The table below lists the band gap, mean nearest-neighbour distance, work function and surface energy of 14 films that contain tellurium, all calculated with PBE in Quantum ESPRESSO.

```
crystal           crystal structure    film  band gap (eV)  mean nearest-neighbour distance (Å)  work function (eV)  surface energy (J/m²)
ZrTe(001)                      Pnma   3.5 Å           0.00                               2.9434                 4.0                  1.048
PtTeSe(11-20)                 P-3m1   7.8 Å           0.00                               2.5624                 4.9                  0.699
Pt3Te2Se4(100)                 C2/m  13.4 Å           0.00                               2.5431                 5.3                  0.613
ReTeS(001)                    F-43m   5.1 Å           0.00                               2.4670                 4.7                  0.499
Pb5TeS4(11-20)                 R-3m   6.5 Å           0.00                               2.7710                 4.3                  0.479
CoTe2(010)                     Pnnm   6.3 Å           0.00                               2.5581                 4.8                  0.432
Nb3Te4(0001)                 P6_3/m   3.6 Å           0.00                               2.7515                 4.3                  0.431
NiTe2(10-10)              CdI2 type  10.0 Å           0.00                               2.5508                 4.7                  0.409
Pd2TeSe(11-20)                P-6m2   4.1 Å           0.00                               2.5452                 4.5                  0.384
CrTe(001)                 rock salt   8.6 Å           0.00                               2.8080                 3.9                  0.311
Au2Ge2Te5(11-20)              P-3m1   6.3 Å           0.00                               2.7256                 4.6                  0.279
CoTe(11-20)               NiAs type   3.9 Å           0.00                               2.5189                 4.3                  0.238
Sn3Te2(010)                  P2_1/m   8.1 Å           0.00                               2.9118                 4.3                  0.194
NbTe4(110)                   P4/mcc  18.7 Å           0.00                               2.8727                 4.0                  0.186
```

The largest mean nearest-neighbour distance belongs to ZrTe(001) (2.9434 Å) and the smallest to ReTeS(001) (2.4670 Å). Crystals with a larger work function mostly have a smaller mean nearest-neighbour distance. Compare PtTeSe(11-20) with CoTe(11-20). The work function is larger for PtTeSe(11-20), 4.9 eV against 4.3 eV, and still the mean nearest-neighbour distance of PtTeSe(11-20) is larger: 2.5624 Å against 2.5189 Å.